The following table gives the surface energy and mean nearest-neighbour distance of 10 films with (111) faces that contain iron. Every value in it was calculated with PET-OMat-S in UPET.

```json
[
  {"crystal": "FePd3(111)", "crystal structure": "Cu3Au type", "film": "9.0 Å", "surface energy (J/m²)": 1.4, "mean nearest-neighbour distance (Å)": 2.647},
  {"crystal": "Fe3Ge(111)", "crystal structure": "Cu3Au type", "film": "8.3 Å", "surface energy (J/m²)": 1.6, "mean nearest-neighbour distance (Å)": 2.522},
  {"crystal": "FePt3(111)", "crystal structure": "Cu3Au type", "film": "6.7 Å", "surface energy (J/m²)": 1.6, "mean nearest-neighbour distance (Å)": 2.714},
  {"crystal": "GaFe3(111)", "crystal structure": "Cu3Au type", "film": "6.2 Å", "surface energy (J/m²)": 1.8, "mean nearest-neighbour distance (Å)": 2.533},
  {"crystal": "Fe3Pd(111)", "crystal structure": "Cu3Au type", "film": "8.6 Å", "surface energy (J/m²)": 1.9, "mean nearest-neighbour distance (Å)": 2.557},
  {"crystal": "Fe3Pt(111)", "crystal structure": "Cu3Au type", "film": "8.6 Å", "surface energy (J/m²)": 2.0, "mean nearest-neighbour distance (Å)": 2.597},
  {"crystal": "FeNi3(111)", "crystal structure": "Cu3Au type", "film": "8.2 Å", "surface energy (J/m²)": 2.1, "mean nearest-neighbour distance (Å)": 2.455},
  {"crystal": "FeCo3(111)", "crystal structure": "Cu3Au type", "film": "4.0 Å", "surface energy (J/m²)": 2.1, "mean nearest-neighbour distance (Å)": 2.423},
  {"crystal": "Fe3Ni(111)", "crystal structure": "Cu3Au type", "film": "10.0 Å", "surface energy (J/m²)": 2.3, "mean nearest-neighbour distance (Å)": 2.449},
  {"crystal": "Fe(111)", "crystal structure": "bcc", "film": "7.4 Å", "surface energy (J/m²)": 2.8, "mean nearest-neighbour distance (Å)": 2.383}
]
```

- Where the mean nearest-neighbour distance is larger, the surface energy is mostly lower.
- Not every pair fits. For Fe3Pt(111) and Fe3Ge(111) the mean nearest-neighbour distance is 2.597 Å and 2.522 Å, the surface energy 2.0 J/m² and 1.6 J/m², so Fe3Pt(111) has the higher surface energy in spite of its larger mean nearest-neighbour distance.
- At one end of the range in surface energy stands Fe(111) with 2.8 J/m², at the other FePd3(111) with 1.4 J/m².